# Calculated static permittivity and mean nearest-neighbour distance of crystals of space group C2/m

We compute the static permittivity and mean nearest-neighbour distance of 8 crystals of space group C2/m with PBE, using Quantum ESPRESSO 7.5, and collect the results in the table below.

| crystal | static relative permittivity | mean nearest-neighbour distance (Å) |
|---|---|---|
| Y3InN4 | 55 | 2.42 |
| Si3SnO8 | 16 | 1.82 |
| HfSi3O8 | 35 | 1.82 |
| MgH4Cl2O2 | 5 | 1.37 |
| Y2ScInN4 | 56 | 2.34 |
| MgZnO2 | 19 | 2.13 |
| MgV2O6 | 12 | 1.75 |
| Ga2O3 | 12 | 1.89 |

A larger mean nearest-neighbour distance mostly goes with a higher static permittivity in this set. Compared with Si3SnO8, Ga2O3 has a larger mean nearest-neighbour distance (1.89 Å against 1.82 Å), yet a lower static permittivity (12 against 16), contrary to the trend. With 56, Y2ScInN4 reaches the highest static permittivity of the set. MgH4Cl2O2 marks the other end with 5. Averaged over the 3 crystals that contain magnesium, the static permittivity is 12. The other crystals give a mean of 35.